### Table of density and width of the top valence band for crystals of space group P6_3/mmc

The table lists density and width of the top valence band for 15 crystals of space group P6_3/mmc, calculated with PBEsol in the unnamed code. The column for mean atomic mass is derived from the composition alone.

| crystal | density (g/cm³) | mean atomic mass (u) | top valence band width (eV) |
|---|---|---|---|
| AlN | 3.48 | 20.5 | 2.7 |
| GaSe | 5.36 | 74.3 | 2.4 |
| GaS | 4.15 | 50.9 | 2.2 |
| Al3BC | 2.85 | 20.8 | 2.1 |
| PbS | 6.33 | 119.6 | 2.0 |
| Be3N2 | 2.70 | 11.0 | 1.8 |
| WSe2 | 10.12 | 113.9 | 1.6 |
| CaO | 2.90 | 28.0 | 1.3 |
| Li2O2 | 2.38 | 11.5 | 1.3 |
| MgO | 3.02 | 20.2 | 1.3 |
| CoAgO2 | 7.71 | 49.7 | 0.8 |
| LuAlO3 | 7.37 | 50.0 | 0.7 |
| BaF2 | 5.90 | 58.4 | 0.7 |
| CuScO2 | 4.65 | 35.1 | 0.6 |
| K3Sb | 2.37 | 59.8 | 0.3 |

From these data, no systematic connection between mean atomic mass and width of the top valence band can be stated. GaS and LuAlO3 have nearly the same mean atomic mass (50.9 u and 50.0 u) but clearly different widths of the top valence band (2.2 eV and 0.7 eV).